### Computed elastic constant C44 and elastic constant C33 for crystals of space group I4/mmm

For 10 crystals of space group I4/mmm, the table gives the elastic constant C44 and elastic constant C33 as calculated with PET-OMAD-S in UPET 0.3.1.

```
crystal    C44 (GPa)  C33 (GPa)
Ti2VC3        130.71        544
Al2GaN3       249.49        392
Y2Sc2GaN5     114.03        376
TaGa3          58.14        249
LuPd2Si2       54.76        210
YRu2Ge2        53.94        191
Ge3Te2S        19.38        158
BaAl4          23.22         94
BaFe2As2       45.32         90
BaFe2P2        52.20         88
```

At the extremes of elastic constant C44 stand Al2GaN3 with 249.49 GPa and Ge3Te2S with 19.38 GPa. On the whole, the elastic constant C33 rises with the elastic constant C44, though not in every case. A counterexample is BaFe2P2, whose elastic constant C44 of 52.20 GPa is higher than the 19.38 GPa of Ge3Te2S, while its elastic constant C33, 88 GPa, is lower than the 158 GPa found for Ge3Te2S.